# Calculated maximum zone-centre phonon frequency without LO shift, refractive index and mean nearest-neighbour distance of crystals that contain selenium

Each row holds one of 9 crystals that contain selenium. The columns give the maximum zone-centre phonon frequency without LO shift, refractive index and mean nearest-neighbour distance, calculated with r2SCAN+D3(BJ)-ATM in the unnamed plane-wave code.

| crystal | structure | max. phonon at Γ, no LO shift (cm⁻¹) | long-wavelength refractive index | mean nearest-neighbour distance (Å) |
|---|---|---|---|---|
| AlCuSe2 | P6_3/mmc | 398.39 | 2.63 | 2.32 |
| ZnSe | P4_2/mnm | 233.64 | 2.45 | 2.42 |
| WMoSeS3 | P3m1 | 448.30 | 3.38 | 2.43 |
| GaSe | P6_3mc | 309.72 | 2.59 | 2.44 |
| AlGaSe5 | I-4 | 386.10 | 3.00 | 2.45 |
| WMoSe4 | P-6m2 | 354.72 | 3.49 | 2.53 |
| Cs2SeBr6 | Fm-3m | 211.64 | 2.03 | 2.86 |
| CaSe | rock salt | 186.03 | 2.26 | 2.95 |
| Rb2Se | antifluorite | 105.07 | 1.76 | 3.46 |

The largest value of the refractive index is 3.49, for WMoSe4. The smallest is 1.76, for Rb2Se. The maximum zone-centre phonon frequency without LO shift and the refractive index tend to rise together. Where the maximum zone-centre phonon frequency without LO shift is higher, the refractive index is mostly higher too. AlCuSe2 and WMoSe4 form an exception. The maximum zone-centre phonon frequency without LO shift of AlCuSe2 is 398.39 cm⁻¹, against 354.72 cm⁻¹ for WMoSe4. The refractive index of AlCuSe2 is 2.63, which is lower than the 3.49 of WMoSe4.